Minimum direct gaps of crystals of space group P3m1

Here we have 12 crystals of space group P3m1, and the table gives their minimum direct gaps as we calculate them with r2SCAN in GPAW 26.7.0. Before these calculations, we relax the crystal structures with a different method, PBEsol. One column is not a calculated result: the mean atomic mass, which we read off the formula.

```
crystal     mean atomic mass (u)  minimum direct gap (eV)
Si3GeO8                       24                     5.48
ScAl3N4                       23                     3.46
LuAlO3                        50                     3.42
AlGa7N8                       39                     2.69
AlGa7P8                       48                     1.86
Al2Ga3InP6                    47                     1.67
AlGa7As8                      70                     1.09
MgGeN2                        31                     0.60
HgPbTeSe                     154                     0.58
AlGaBAs3                      55                     0.51
Si3Ge13                       64                     0.41
GaInSbP                       84                     0.34
```

The table shows a clear tendency. Crystals whose minimum direct gap is larger mostly have a mean atomic mass that is lower. Not every pair follows it. LuAlO3 has a minimum direct gap of 3.42 eV and MgGeN2 one of 0.60 eV, but the mean atomic mass of LuAlO3 is 50 u, which is higher than the 31 u of MgGeN2. The minimum direct gap runs from 0.34 eV for GaInSbP up to 5.48 eV for Si3GeO8.